The values in the table were not taken from experiment but calculated with PET-OMat-S in UPET: they gave the elastic constant C12 and Poisson's ratio of 10 crystals that contain hafnium.

```
crystal	C12 (GPa)	Poisson's ratio
Hf2TiVN4 (P4mm)	206.1	0.270
ZrHfTi2N4 (P4/mmm)	204.7	0.273
HfVO4 (I4_1md)	35.4	0.298
ZrHfAl2Ni2 (P-62m)	73.2	0.306
Hf2TaWN2 (P4mm)	162.5	0.317
ZrHfN2 (R3m)	129.1	0.318
HfSn5N8 (I-4)	88.3	0.326
HfTiGe2 (P4/mmm)	132.9	0.357
Hf5GeN8 (I-4)	131.2	0.368
Zr2HfSiO8 (I-42m)	221.3	0.394
```

Sorting the crystals by Poisson's ratio left their elastic constant C12 values in no recognisable order. The 3 crystals that contain titanium had a mean elastic constant C12 of 181.2 GPa, against 120.1 GPa for the rest. Reading down the column, we found the highest elastic constant C12 for Zr2HfSiO8 (221.3 GPa) and the lowest elastic constant C12 for HfVO4 (35.4 GPa).